### Table of mean nearest-neighbour distance and density for crystals of space group P4/mmm

The table listed the mean nearest-neighbour distance and density of 12 crystals of space group P4/mmm, calculated with PBE in GPAW. The mean atomic mass was not a calculated result. It followed directly from the chemical formula.

| crystal | mean atomic mass (u) | mean nearest-neighbour distance (Å) | density (g/cm³) |
|---|---|---|---|
| SrCa | 63.8 | 4.07 | 2.2 |
| CaCdF4 | 38.1 | 2.38 | 4.6 |
| GePbB12 | 29.3 | 1.89 | 4.6 |
| MnAl | 41.0 | 2.62 | 5.1 |
| LiGaO2 | 27.2 | 1.96 | 5.1 |
| Sr2TiNbO6 | 41.2 | 2.15 | 5.3 |
| Ag2IBr | 105.6 | 3.21 | 6.8 |
| CdPbH4 | 53.9 | 2.27 | 7.1 |
| CdCuO2 | 52.0 | 2.09 | 7.2 |
| Pb2SeS | 131.4 | 3.05 | 7.6 |
| GaHgTeSe | 119.2 | 2.93 | 7.8 |
| YSn2Pb | 133.4 | 3.37 | 8.1 |

Of the crystals listed, YSn2Pb had the highest density, 8.1 g/cm³, and SrCa had the lowest density, 2.2 g/cm³. The crystals with the higher density generally also had the higher mean atomic mass.

Not every crystal followed this tendency. MnAl, with a density of 5.1 g/cm³, had a higher density than SrCa (2.2 g/cm³), yet its mean atomic mass of 41.0 u was lower than the 63.8 u of SrCa. The lower density of SrCa compared with MnAl came from the larger volume per atom of SrCa, 48.688 Å³ against 13.263 Å³. This outweighed its heavier atoms. Slightly too low densities were expected, since PBE usually gives volumes slightly larger than measured ones.